Maximum atomic spin moment and gap between filled and empty levels: manganese-doped crystals

Below are 17 manganese-doped crystals, each with its maximum atomic spin moment and gap between filled and empty levels as calculated with HSE06 in VASP. The crystal structures were relaxed beforehand with r2SCAN, a different method from the one used here.

```
crystal    crystal structure                      defect  max. spin moment of an atom (μB)  gap between filled and empty levels (eV)
SiGe                      Cm  Mn-doped, cell of 30 atoms                             3.962                                      0.00
SiGe3                   C2/m  Mn-doped, cell of 32 atoms                             3.954                                      0.00
Cu2ZnSnS4              I-42m  Mn-doped, cell of 32 atoms                             4.143                                      0.00
GaN              zinc blende  Mn-doped, cell of 32 atoms                             3.966                                      0.00
GaSb             zinc blende  Mn-doped, cell of 32 atoms                             4.324                                      0.00
SiS2                   I-42d  Mn-doped, cell of 24 atoms                             3.581                                      0.00
BaSi2                   Pnma  Mn-doped, cell of 24 atoms                             4.230                                      0.52
KFeSe2                  C2/c  Mn-doped, cell of 32 atoms                             3.847                                      0.57
PbS                rock salt  Mn-doped, cell of 32 atoms                             4.536                                      0.87
Cd2HgSeS2               P3m1  Mn-doped, cell of 24 atoms                             4.468                                      0.95
ZnO              zinc blende  Mn-doped, cell of 54 atoms                             4.489                                      1.70
Ta2O5                   C2/c  Mn-doped, cell of 28 atoms                             2.583                                      1.86
MgZn3O4                 P3m1  Mn-doped, cell of 32 atoms                             4.498                                      1.94
PbTiO3                  P4mm  Mn-doped, cell of 40 atoms                             2.878                                      2.13
MgZnO2                    Cm  Mn-doped, cell of 36 atoms                             4.499                                      2.55
ScVO4                 I4_1/a  Mn-doped, cell of 24 atoms                             1.850                                      3.10
MgGeO3                   R-3  Mn-doped, cell of 40 atoms                             4.562                                      3.94
```

The maximum atomic spin moment of Mn-doped PbS is 4.536 μB, that of Mn-doped MgGeO3 4.562 μB, close to each other. Yet the gap between filled and empty levels is 0.87 eV for Mn-doped PbS and 3.94 eV for Mn-doped MgGeO3. No clear link between the maximum atomic spin moment and the gap between filled and empty levels shows up in these rows. Split the table: 7 crystals contain oxygen. Their mean gap between filled and empty levels is 2.46 eV, against 0.29 eV for the rest.